# Maximum atomic spin moments computed for a set of crystals that contain molybdenum

For 7 crystals that contain molybdenum, the maximum atomic spin moments were calculated with r2SCAN+rVV10 using VASP, and the results are given below. Before these calculations, the structures had been relaxed with r2SCAN. The mean atomic mass was not a result of the calculations. It followed directly from the formula.

```
crystal      structure  mean atomic mass (u)  max. spin moment of an atom (μB)
Ti2Cu5AgMo2       P4mm                 71.32                             0.333
Ta2VMoO6            R3                 60.48                             2.175
Mo3PbO8           Immm                 51.92                             1.532
Sr2NiMoO6         I4/m                 42.59                             1.671
InMoO4            Cmmm                 45.79                             0.907
HfTi2MoO8         Imm2                 41.51                             1.556
TaV2MoO6            R3                 47.48                             2.079
```

The largest maximum atomic spin moment was found for Ta2VMoO6, at 2.175 μB. The smallest maximum atomic spin moment belonged to Ti2Cu5AgMo2, at 0.333 μB. The mean atomic mass showed no clear dependence on maximum atomic spin moment across the table.

Whether each of these crystals can actually be made was not shown by the calculations. Some of them exist only on paper.